We ran PBE+U calculations in VASP for 8 crystals of three elements and report their effective electron mass, volume per atom and minimum optical phonon frequency in the following table. The mean atomic mass is listed for reference and follows from the formula, not from any calculation.

| crystal | structure | mean atomic mass (u) | electron mass (mₑ) | volume per atom (Å³) | min. optical phonon at Γ (cm⁻¹) |
|---|---|---|---|---|---|
| CaCdF4 | Cmmm | 38 | 0.6 | 16.28 | 51 |
| Zn2TeSe | P3m1 | 84 | 0.1 | 26.19 | 45 |
| TaFeSb | half-Heusler | 120 | 0.3 | 17.31 | 173 |
| BeCdF4 | Cmmm | 33 | 0.5 | 11.68 | -452 |
| HfSnO3 | cubic perovskite | 69 | 0.3 | 14.17 | -164 |
| K2LiSb | Cmcm | 52 | 0.2 | 36.29 | 57 |
| Ce3ZrO8 | P4/mmm | 53 | 3.2 | 13.17 | -73 |
| GeCO4 | F-43m | 25 | 0.5 | 15.57 | -262 |

In most cases, the crystal with the larger volume per atom also has the higher minimum optical phonon frequency. Against the tendency, the minimum optical phonon frequency of GeCO4 is lower than that of Ce3ZrO8 (-262 cm⁻¹ against -73 cm⁻¹), even though GeCO4 has the larger volume per atom (15.57 Å³ against 13.17 Å³). Of all entries, TaFeSb has the highest minimum optical phonon frequency (173 cm⁻¹), while BeCdF4 has the lowest (-452 cm⁻¹). In the phonon table, negative frequencies are how the code reports imaginary frequencies. An imaginary frequency means the structure is not stable in this form.